# Crystals that contain cadmium compared by band gaps

For this exercise we calculated the band gaps of 15 crystals that contain cadmium with HSE06, using VASP, and collected the results in the table. Keep in mind that the geometries come from a PBEsol relaxation carried out beforehand. Mind that the mean atomic mass was not calculated in the same sense as the other columns: it is fixed by the chemical formula.

```
crystal           structure  mean atomic mass (u)  band gap (eV)
HgCdTe2                  Cm                142.05            0.7
Cs2CdPbI6             Fm-3m                134.68            1.8
Rb2CdPbI6            P4/mmm                125.19            0.9
CdHgS2                  R3m                 94.28            1.2
Cd7HgTe2S6             P3m1                 89.69            0.4
Be2Cd2Te3Se              C2                 88.08            2.4
Cd2Cu2Ag2GeSnSe8         C2                 86.92            0.7
CdCoSe2                  Cm                 82.32            2.1
CdS               NiAs type                 72.23            1.8
Zn3Cd2Se2S3             R3m                 67.51            2.4
Be2Cd3TeS4            I-4m2                 61.11            1.4
ZnCdO2               Pmc2_1                 52.45            1.6
ZnCdRh4O8             F-43m                 51.24            2.8
Mg2Zn3CdS6             P31m                 45.79            3.4
ZnCdC2O6                R-3                 29.78            5.4
```

- In most cases, the crystal with the larger band gap has the lower mean atomic mass.
- The tendency does not hold for Cs2CdPbI6 and Cd2Cu2Ag2GeSnSe8. The band gap of Cs2CdPbI6 is larger, 1.8 eV against 0.7 eV, but its mean atomic mass, 134.68 u, is higher than that of Cd2Cu2Ag2GeSnSe8, 86.92 u.
- Among the crystals that contain zinc, 5 in number, the band gap averages 3.1 eV. The other crystals average 1.3 eV.
- The band gap ranges from 0.4 eV for Cd7HgTe2S6 to 5.4 eV for ZnCdC2O6.